The table lists the formation energy, mean nearest-neighbour distance and density of 15 crystals that contain nickel, calculated with r2SCAN in the unnamed plane-wave code.

| crystal | formation energy (eV/atom) | mean nearest-neighbour distance (Å) | density (g/cm³) |
|---|---|---|---|
| Ti4Ni3RuSi4 (Pm) | −0.8494 | 2.4050 | 6.025 |
| LaNiSnH2 (P6_3/mmc) | −0.6346 | 1.9794 | 7.129 |
| Ni2PdPtSi4 (Pm) | −0.5306 | 2.3291 | 8.194 |
| CoNi3Si8 (Cmmm) | −0.4039 | 2.2989 | 4.987 |
| Ni3Ru5Si2Ge2 (Pm) | −0.2734 | 2.4039 | 9.714 |
| Ga4Ni (I4/mmm) | −0.1512 | 2.4224 | 6.732 |
| NiPdSi (half-Heusler) | −0.1439 | 2.4032 | 7.506 |
| FeNi6Pt (Cmmm) | −0.0922 | 2.4772 | 11.007 |
| Fe2Co3Ni3 (Fmmm) | −0.0846 | 2.4776 | 8.830 |
| Ni2CuSn (Amm2) | −0.0748 | 2.5443 | 9.608 |
| Nb3Ni (Pm-3n) | −0.0713 | 2.6097 | 8.599 |
| Nb2VNi (Ama2) | −0.0608 | 2.5208 | 8.151 |
| NiPtW2 (Pmmm) | −0.0323 | 2.6080 | 18.057 |
| InNi2Ag (P4/mmm) | 0.0367 | 2.6765 | 9.871 |
| NiCu2Ag (P4mm) | 0.1444 | 2.4993 | 9.668 |

Of all entries, the density was highest for NiPtW2 (18.057 g/cm³) and lowest for CoNi3Si8 (4.987 g/cm³). As a tendency, crystals with a higher density also showed a higher formation energy. One exception was Ni3Ru5Si2Ge2: its density was higher than that of Nb2VNi (9.714 g/cm³ against 8.151 g/cm³), yet its formation energy was lower (−0.2734 eV/atom against −0.0608 eV/atom). Taken as a group, the 3 crystals that contain platinum averaged 12.419 g/cm³ in density, the remaining ones 8.068 g/cm³. With almost equal density (8.194 g/cm³ for Ni2PdPtSi4, 8.151 g/cm³ for Nb2VNi), the two differed clearly in formation energy, at −0.5306 eV/atom and −0.0608 eV/atom.

The calculations gave no answer on whether each of these crystals can be made. Some have been described only on paper.